Here are 15 crystals that contain tin. The columns show formation energy and band gap. These are calculated values. The method is r2SCAN+D3(BJ), and the program is the unnamed code. One column is not computed: the mean atomic mass. It is taken from the formula.

| crystal | formation energy (eV/atom) | band gap (eV) | mean atomic mass (u) |
|---|---|---|---|
| InCuSn2 (P-6m2) | 0.20 | 0.00 | 103.9 |
| MgSn3O4 (Pmm2) | −1.66 | 0.59 | 55.6 |
| Zr3SnO8 (Immm) | −3.24 | 3.25 | 43.4 |
| MgSi2SnO7 (C2) | −2.75 | 4.45 | 28.3 |
| Mg2SiSnO6 (R3) | −2.66 | 4.46 | 29.1 |
| CdSn3O4 (Pmm2) | −1.29 | 0.00 | 66.6 |
| ZnSnAs2 (I-42d) | −0.25 | 0.41 | 83.5 |
| HfSnSeS3 (C2/m) | −1.13 | 0.19 | 78.7 |
| BeCdSn2P4 (I-4) | −0.21 | 1.19 | 60.3 |
| V2Sn (I4/mmm) | −0.11 | 0.00 | 73.5 |
| Nb2Sn3S10 (C2/m) | −0.81 | 0.18 | 57.5 |
| Mg2SnS3 (P-3m1) | −1.28 | 1.19 | 43.9 |
| MgSnO2 (Pmm2) | −1.92 | 1.58 | 43.8 |
| GeSn2Se5S (Cm) | −0.36 | 0.63 | 81.9 |
| MoSnS4 (P-6m2) | −0.57 | 0.22 | 57.1 |

Consider the crystals that contain oxygen. There are 6 of them. On average their band gap is 2.39 eV, against 0.45 eV for the others. A larger band gap mostly goes with a lower mean atomic mass. The link is not strict. An exception is GeSn2Se5S compared with Nb2Sn3S10. Its band gap is larger: 0.63 eV versus 0.18 eV. Its mean atomic mass is higher: 81.9 u versus 57.5 u.